Elastic constant C44 and entropy at 298 K for a set of crystals that contain rhodium

We start with a table of 10 crystals that contain rhodium. Its columns show the elastic constant C44 and entropy at 298 K, each calculated with UPET at the PET-OMAD-S level.

<table>
<tr><th>crystal</th><th>C44 (GPa)</th><th>entropy at 298 K (J/(K·mol of atoms))</th></tr>
<tr><td>SrRh2 (cubic Laves)</td><td>48.37</td><td>40.6</td></tr>
<tr><td>Nb3Rh (Pm-3n)</td><td>57.76</td><td>36.4</td></tr>
<tr><td>NbRhIr2 (P4/mmm)</td><td>209.22</td><td>33.1</td></tr>
<tr><td>ScRh3 (Cu3Au type)</td><td>118.96</td><td>32.8</td></tr>
<tr><td>TiRhSb (half-Heusler)</td><td>55.20</td><td>31.3</td></tr>
<tr><td>TiRh3 (Cu3Au type)</td><td>172.63</td><td>30.5</td></tr>
<tr><td>Al3PtRhIr (P4mm)</td><td>102.85</td><td>30.0</td></tr>
<tr><td>VRh3 (Cu3Au type)</td><td>201.35</td><td>29.6</td></tr>
<tr><td>Li2InRh (F-43m)</td><td>46.33</td><td>29.1</td></tr>
<tr><td>RhRu (P-3m1)</td><td>134.62</td><td>28.4</td></tr>
</table>

There is no clear link between the entropy at 298 K and the elastic constant C44 among these crystals.